## Table of longitudinal speed of sound, formation energy, volume per atom and transverse speed of sound for crystals of space group Aem2

For 8 crystals of space group Aem2, the table gives the longitudinal speed of sound, formation energy, volume per atom and transverse speed of sound as calculated with MACE-MPA-0 in MACE.

| crystal | longitudinal speed of sound (km/s) | formation energy (eV/atom) | volume per atom (Å³) | transverse speed of sound (km/s) |
|---|---|---|---|---|
| In2CdTe2Se2 | 2.820 | -0.4915 | 34.0 | 1.558 |
| CaCu2GeTe4 | 2.990 | -0.4013 | 29.6 | 1.627 |
| TiZnCu2Te4 | 3.226 | -0.2941 | 28.5 | 1.445 |
| CsErSe3S | 3.367 | -1.1703 | 28.8 | 1.797 |
| AlInAg2Se4 | 3.376 | -0.5000 | 27.4 | 1.518 |
| Mg2ZnHgTe3Se | 3.386 | -0.6582 | 32.2 | 1.719 |
| CuInS2 | 4.353 | -0.4627 | 21.9 | 2.134 |
| MgSnSeC | 4.778 | 0.0559 | 20.7 | 2.465 |

The transverse speed of sound ranges from 1.445 km/s for TiZnCu2Te4 to 2.465 km/s for MgSnSeC. In general, the longitudinal speed of sound is higher for crystals whose transverse speed of sound is higher. One exception is In2CdTe2Se2, whose transverse speed of sound (1.558 km/s) is higher than that of TiZnCu2Te4 (1.445 km/s) while its longitudinal speed of sound (2.820 km/s) is lower than that of TiZnCu2Te4 (3.226 km/s). Averaged over the 4 crystals that contain tellurium, the transverse speed of sound is 1.587 km/s. The remaining crystals average 1.978 km/s.